Outward shift of the neighbours and density of states near the Fermi level of gallium vacancies

In this exercise we look at 12 gallium vacancies. Their outward shift of the neighbours and density of states near the Fermi level were calculated with PBE, using the unnamed plane-wave code, and are listed in the table.

```
crystal     crystal structure                                                defect  mean outward shift of neighbours (Å)  DOS within 0.4 eV of the Fermi level (states/eV per atom)
AlGaAsN                  P3m1                          Ga vacancy, cell of 35 atoms                                 0.525                                                       0.18
GaInTe2                P4/mmm                          Ga vacancy, cell of 31 atoms                                 0.084                                                       0.42
Ga2InAu2             P6_3/mmc                          Ga vacancy, cell of 29 atoms                                 0.046                                                       0.38
GaNi                CsCl type                          Ga vacancy, cell of 31 atoms                                 0.027                                                       0.51
Al5Ga3Au4               P-43m                          Ga vacancy, cell of 23 atoms                                 0.011                                                       0.35
Ti2AlGa                  Pmmm                          Ga vacancy, cell of 31 atoms                                −0.004                                                       0.88
Y2Ga8Co                P4/mmm            Ga vacancy (site 2 of 3), cell of 32 atoms                                −0.031                                                       0.34
AlGa5Ru6                 Pmmm            Ga vacancy (site 2 of 3), cell of 23 atoms                                −0.033                                                       1.01
Ga8AuSb                    C2            Ga vacancy (3-fold site), cell of 29 atoms                                −0.079                                                       0.41
Ga3Ge2                   R-3m  Ga vacancy (next to 6 Ga and 6 Ge), cell of 34 atoms                                −0.103                                                       0.43
Ga4In2Sb5P                 Pm            Ga vacancy (site 4 of 4), cell of 23 atoms                                −0.226                                                       0.33
Ga4B2SbP5                P3m1            Ga vacancy (site 1 of 4), cell of 35 atoms                                −0.334                                                       0.16
```

At the top of the range of outward shift of the neighbours is the Ga vacancy in AlGaAsN with 0.525 Å. At the bottom is the Ga vacancy in Ga4B2SbP5 with −0.334 Å. No clear connection between outward shift of the neighbours and density of states near the Fermi level appears among the crystals listed. Grouping the crystals helps here: the 3 that contain antimony have a mean outward shift of the neighbours of −0.213 Å, the rest a mean of 0.058 Å.